# Computed maximum zone-centre phonon frequency without LO shift and lattice parameter a of crystals of space group P4/mmm that contain nitrogen

Using SevenNet 0.13.0 and SevenNet-l3i5, we determined the maximum zone-centre phonon frequency without LO shift and lattice parameter a of 11 crystals of space group P4/mmm that contain nitrogen. The table summarizes these results.

```
crystal   max. phonon at Γ, no LO shift (cm⁻¹)   a (Å)
CrMoN2                                   486.6  2.9973
Zr3HfN4                                  500.1  3.2472
Mn2GaNiN                                 500.4  3.7374
Cr2CN                                    509.8  2.9172
TaPbNO2                                  540.9  4.0497
TiRuCN                                   550.6  3.0771
HfMo3N4                                  569.3  3.1036
TiVCN                                    628.7  2.9921
Cr2FeRuN                                 659.6  3.8126
Zn3BN3                                  1611.6  3.0654
Ca3BN3                                  1725.2  3.5722
```

- No clear relation between the maximum zone-centre phonon frequency without LO shift and the lattice parameter a was found in this table.
- Of the crystals listed, TaPbNO2 had the largest lattice parameter a (4.0497 Å) and Cr2CN the smallest (2.9172 Å).
- Grouping the crystals showed a mean lattice parameter a of 2.9955 Å for the 3 that contain carbon, against 3.4482 Å for all others.